### Results for films that contain lanthanum: ionisation energy, minimum direct gap and electron affinity

Listed below are the ionisation energy, minimum direct gap and electron affinity of 8 films that contain lanthanum, each of them calculated at the WC level with SIESTA. The geometries were not relaxed anew here, but taken from an earlier relaxation with PBE.

| crystal | crystal structure | film | ionisation energy (eV) | minimum direct gap (eV) | electron affinity (eV) |
|---|---|---|---|---|---|
| LaSi(010) | Pnma | 4.0 Å | 2.17 | 0.332 | 1.950 |
| La2YSc3In3N9(010) | – | 7 Å, La at the surface | 3.24 | 1.348 | 2.138 |
| La2LuYO6(11-20) | P3m1 | 7.6 Å | 3.96 | 3.198 | 0.774 |
| LaCuO2(10-10) | R-3m | 6.7 Å | 4.00 | 0.417 | 3.590 |
| LaYO3(11-20) | P3m1 | 3.8 Å | 4.28 | 3.633 | 0.889 |
| LaAlO3(100) | I4/mcm | 5.4 Å | 5.62 | 3.833 | 1.875 |
| LaClO(100) | P4/nmm | 4.1 Å | 7.00 | 4.735 | 2.310 |
| LaNbSi2O8(100) | I-4m2 | 6.9 Å | 7.15 | 2.479 | 4.740 |

The ionisation energy and the minimum direct gap broadly move together in this set, so that crystals with a higher ionisation energy mostly show a larger minimum direct gap as well. LaNbSi2O8(100) runs against this tendency: its ionisation energy of 7.15 eV is higher than that of LaYO3(11-20) (4.28 eV), yet its minimum direct gap, 2.479 eV, is smaller than the 3.633 eV found for LaYO3(11-20). The largest minimum direct gap in the table is found for LaClO(100), namely 4.735 eV, and the smallest for LaSi(010), namely 0.332 eV.